For 7 crystals of space group Pm, the table gives the formation energy and volume per atom as obtained from PET-MAD-S 1.6 calculations carried out with UPET. No calculation enters the mean atomic mass. It follows from the formula of each crystal.

```
crystal      formation energy (eV/atom)  volume per atom (Å³)  mean atomic mass (u)
Y2GaBP4                          −0.824                20.203                    48
AlGa2As2P                        −0.526                21.992                    58
Al2Ga2As2PN                      −0.424                19.005                    49
Al2RhRu                          −0.991                13.255                    64
MgHg3SeS3                        −0.569                26.142                   100
ZrHf3C2N2                        −1.601                12.221                    85
HfSi4GeN8                        −1.103                11.700                    34
```

As a rule, though not always, a crystal with a larger volume per atom also has a higher formation energy. MgHg3SeS3 and Al2Ga2As2PN go against this trend. MgHg3SeS3 has the larger volume per atom of the two (26.142 Å³ against 19.005 Å³), yet its formation energy, −0.569 eV/atom, is lower than that of Al2Ga2As2PN, −0.424 eV/atom.

A calculation of this kind does not establish that a crystal can be made, and some of the crystals considered here exist only on paper.